## Calculated surface energy and mean nearest-neighbour distance of films that contain thorium

In the table, 6 films that contain thorium appear with their surface energy and mean nearest-neighbour distance. Each value was calculated with r2SCAN in the unnamed plane-wave code.

| crystal | crystal structure | film | surface energy (J/m²) | mean nearest-neighbour distance (Å) |
|---|---|---|---|---|
| ThPt2B2C(100) | I4/mmm | 3.8 Å | 1.9 | 1.88 |
| ThOsSi3(100) | I4mm | 12.6 Å | 1.6 | 2.50 |
| ThN(001) | rock salt | 7.7 Å | 1.3 | 2.52 |
| ThAu2Si2(100) | I4/mmm | 4.3 Å | 1.2 | 2.61 |
| ThZrTiO6(010) | Cm | 5.8 Å | 1.1 | 1.95 |
| ThCd2(10-11) | P6/mmm | 8.0 Å | 1.0 | 3.05 |

The surface energy was highest for ThPt2B2C(100) and lowest for ThCd2(10-11), with values of 1.9 J/m² and 1.0 J/m². As a rule, though not without exceptions, the crystals with the higher surface energy were those with the smaller mean nearest-neighbour distance. For ThN(001) compared with ThZrTiO6(010), the tendency was reversed. The surface energy was 1.3 J/m² against 1.1 J/m², while the mean nearest-neighbour distance was 2.52 Å against 1.95 Å, so ThN(001) had the higher surface energy and still the larger mean nearest-neighbour distance.